Below are 15 crystals that contain carbon with their longitudinal speed of sound, mean nearest-neighbour distance and shear modulus, as calculated in UPET with PET-MAD-S 1.6. The mean atomic mass in the table comes straight from the formula, not from the calculations.

| crystal | structure | longitudinal speed of sound (km/s) | mean atomic mass (u) | mean nearest-neighbour distance (Å) | shear modulus (GPa) |
|---|---|---|---|---|---|
| TaC | zinc blende | 5.4 | 96 | 2.09 | 80 |
| Nb6Si2CN3 | Amm2 | 6.8 | 56 | 2.30 | 92 |
| Si4GeC | P3m1 | 7.7 | 33 | 2.17 | 62 |
| Si5C7 | P1 | 10.9 | 19 | 1.72 | 148 |
| Nb2MoCN2 | P3m1 | 8.0 | 54 | 2.21 | 191 |
| ScAl3C3 | P6_3/mmc | 10.0 | 23 | 2.06 | 134 |
| Ge5PbC6 | P3m1 | 6.9 | 54 | 1.99 | 123 |
| Si4SnC5 | Cm | 9.7 | 29 | 1.91 | 157 |
| Hf2TiC3 | P-3m1 | 6.6 | 73 | 2.26 | 177 |
| HfVCN | R3m | 6.8 | 64 | 2.15 | 162 |
| Ge2SnC3 | Imm2 | 7.3 | 50 | 2.01 | 126 |
| ZrNb3C4 | Pmmm | 8.2 | 52 | 2.25 | 175 |
| Si9Ge2PbC12 | P3m1 | 9.4 | 31 | 1.91 | 159 |
| ScC | rock salt | 8.4 | 28 | 2.34 | 75 |
| TaNb2C3 | Cm | 6.0 | 67 | 2.26 | 82 |

For these crystals, knowing the shear modulus tells you little about the longitudinal speed of sound. Whether all of these crystals can be made is not something these calculations show, and a few of them exist only on paper.